Comparing single layers by electron affinity and minimum direct gap

The table below lists the electron affinity and minimum direct gap of 9 single layers, all calculated with HSE06@PBE in GPAW 26.7.0. The structures used here come from an earlier relaxation with r2SCAN+D3(BJ), a different method from the one used for the values.

```
crystal   electron affinity (eV)  minimum direct gap (eV)
ZrSn3S8                      5.4                    2.257
HfPtS4                       4.9                    2.066
HfSe2                        4.6                    2.447
Bi2TeSe2                     4.5                    1.835
HfPt2S6                      4.4                    2.504
InS                          4.2                    2.736
InTe                         3.6                    2.227
YSbI6                        3.2                    3.478
Sb2S2O                       3.1                    2.789
```

- YSbI6 has the largest minimum direct gap in the table, 3.478 eV, and Bi2TeSe2 the smallest minimum direct gap, 1.835 eV.
- Where the electron affinity is larger, the minimum direct gap is usually smaller.
- The trend is not without exceptions. The electron affinity of ZrSn3S8 is larger than that of Bi2TeSe2, 5.4 eV compared with 4.5 eV, but the minimum direct gap of ZrSn3S8 is larger: 2.257 eV against 1.835 eV.
- A further exception comes from HfSe2 and InTe. The electron affinity of HfSe2 is larger, 4.6 eV compared with 3.6 eV, but its minimum direct gap of 2.447 eV is larger than the 2.227 eV found for InTe.